Density, volume per atom, bulk modulus and shear modulus for a set of crystals that contain lanthanum

For 13 crystals that contain lanthanum, the density, volume per atom, bulk modulus and shear modulus were calculated with PBE, using the unnamed plane-wave code, and are collected in the table below.

<table>
<tr><th>crystal</th><th>structure</th><th>density (g/cm³)</th><th>volume per atom (Å³)</th><th>bulk modulus (GPa)</th><th>shear modulus (GPa)</th></tr>
<tr><td>CaLaAl2O6</td><td>Fm-3m</td><td>5.037</td><td>10.845</td><td>175</td><td>95.57</td></tr>
<tr><td>LiLaZrTiO6</td><td>P2/m</td><td>4.998</td><td>12.657</td><td>155</td><td>93.44</td></tr>
<tr><td>NaLaHf2O6</td><td>Cmmm</td><td>7.464</td><td>13.680</td><td>150</td><td>93.35</td></tr>
<tr><td>La2Si2O7</td><td>Fd-3m</td><td>5.803</td><td>11.602</td><td>191</td><td>91.07</td></tr>
<tr><td>LaTi2CuO6</td><td>P4/mmm</td><td>5.548</td><td>11.798</td><td>185</td><td>64.53</td></tr>
<tr><td>LaYAl2O6</td><td>P-3m1</td><td>4.871</td><td>12.879</td><td>156</td><td>57.08</td></tr>
<tr><td>La2NiSnO6</td><td>P2_1/c</td><td>6.896</td><td>13.273</td><td>140</td><td>56.42</td></tr>
<tr><td>CaLaTa2O6</td><td>Fm-3m</td><td>7.974</td><td>13.263</td><td>190</td><td>32.43</td></tr>
<tr><td>La4BiSb</td><td>I4mm</td><td>7.274</td><td>33.724</td><td>49</td><td>27.38</td></tr>
<tr><td>La3ScGe3</td><td>P-6m2</td><td>5.585</td><td>28.866</td><td>56</td><td>26.60</td></tr>
<tr><td>La4Te3N2</td><td>Pnnm</td><td>5.882</td><td>30.313</td><td>51</td><td>25.93</td></tr>
<tr><td>LaMgBiSb</td><td>P4/nmm</td><td>7.002</td><td>29.284</td><td>47</td><td>25.48</td></tr>
<tr><td>La2MgIn9</td><td>P-3m1</td><td>6.838</td><td>27.027</td><td>45</td><td>23.66</td></tr>
</table>

On the whole, the volume per atom and the bulk modulus move in opposite directions: where the volume per atom is larger, the bulk modulus is mostly lower. An exception can be seen in La4Te3N2 and La2MgIn9. With a volume per atom of 30.313 Å³ against 27.027 Å³, La4Te3N2 has the larger volume per atom, and still its bulk modulus is higher: 51 GPa against 45 GPa for La2MgIn9.

A mean volume per atom of 12.500 Å³ is found for the 8 crystals that contain oxygen, against 29.843 Å³ for the remaining ones. With 33.724 Å³, the volume per atom of La4BiSb is the largest in the table. The volume per atom of CaLaAl2O6, 10.845 Å³, is the smallest. Whether every crystal here can be made is not something these calculations answer, and some exist only on paper.